## Calculated values of electron affinity, minimum direct gap and ionisation energy across films with (11-20) faces

The table below lists the calculated electron affinity, minimum direct gap and ionisation energy of 11 films with (11-20) faces. All values were obtained with PW91 in GPAW. Before these calculations, the structures had been relaxed with PBEsol.

| crystal | crystal structure | film | electron affinity (eV) | minimum direct gap (eV) | ionisation energy (eV) |
|---|---|---|---|---|---|
| Al2SbP(11-20) | R3m | 8.2 Å | 4.101 | 1.23 | 5.03 |
| Ga2PN(11-20) | P3m1 | 5.3 Å | 4.370 | 1.31 | 5.44 |
| Ga2InAs2P(11-20) | P3m1 | 4.0 Å | 3.661 | 1.85 | 5.36 |
| Al2GaAsP2(11-20) | P3m1 | 7.8 Å | 4.300 | 1.45 | 5.52 |
| BaCaF4(11-20) | R-3m | 8.3 Å | 1.011 | 5.51 | 6.52 |
| Li2HCl(11-20) | R-3m | 15.0 Å | 1.800 | 3.86 | 5.53 |
| ZnCdHgSe3(11-20) | P3m1 | 10.5 Å | 4.535 | 1.02 | 5.56 |
| AlGaO3(11-20) | R-3 | 4.9 Å | 4.810 | 2.06 | 6.87 |
| InCuO2(11-20) | R3m | 3.4 Å | 4.166 | 1.05 | 5.03 |
| Zn2SeS(11-20) | R3m | 3.9 Å | 3.322 | 2.64 | 5.96 |
| ZnCd2Te3(11-20) | P3m1 | 6.7 Å | 3.545 | 1.70 | 5.24 |

Among these crystals, BaCaF4(11-20) has the largest minimum direct gap at 5.51 eV, while ZnCdHgSe3(11-20) has the smallest at 1.02 eV. There is a broad tendency for the minimum direct gap to be smaller in crystals whose electron affinity is larger. The trend does not hold for AlGaO3(11-20) and Al2SbP(11-20). Although the electron affinity of AlGaO3(11-20), 4.810 eV, is larger than that of Al2SbP(11-20), 4.101 eV, its minimum direct gap is larger, at 2.06 eV against 1.23 eV.